The Poisson's ratio and elastic constant C44 shown below for 13 crystals of three elements were calculated with PET-MAD-S 1.6, with every run done in UPET.

```
crystal                    Poisson's ratio  C44 (GPa)
AlWN2 (R-3m)                        0.2086     260.54
Zr2SeC (R-3m)                       0.2200     105.12
TaAlC2 (R-3m)                       0.2236     137.45
Al5As3P2 (R3m)                      0.2534      37.42
K2Na3Br5 (I4/mmm)                   0.2562       7.45
BaTaO3 (cubic perovskite)           0.2622      77.74
Pb4TeSe3 (R3m)                      0.2855      13.09
Cu2PtRh (P4mm)                      0.3048     111.82
Mg3ZnSe4 (P-43m)                    0.3265      28.52
In2CdO4 (spinel)                    0.3635      61.04
Na3VSe4 (I-43m)                     0.3835       3.35
KMg2Ga (F-43m)                      0.4241       3.89
CaHgBi (half-Heusler)               0.4742       2.43
```

Sorting the table by Poisson's ratio shows the elastic constant C44 mostly decreasing as the Poisson's ratio increases. The trend has exceptions. Cu2PtRh has a higher Poisson's ratio than Al5As3P2 (0.3048 against 0.2534), yet its elastic constant C44, 111.82 GPa, is higher than that of Al5As3P2, 37.42 GPa.

In2CdO4 and K2Na3Br5 also go against the tendency: In2CdO4 has the higher Poisson's ratio (0.3635 against 0.2562), yet its elastic constant C44 is higher than that of K2Na3Br5 (61.04 GPa against 7.45 GPa). The 3 crystals that contain aluminium have a mean Poisson's ratio of 0.2285, compared with 0.3301 for the rest. CaHgBi has the highest Poisson's ratio in the set, at 0.4742, while the lowest Poisson's ratio belongs to AlWN2, at 0.2086.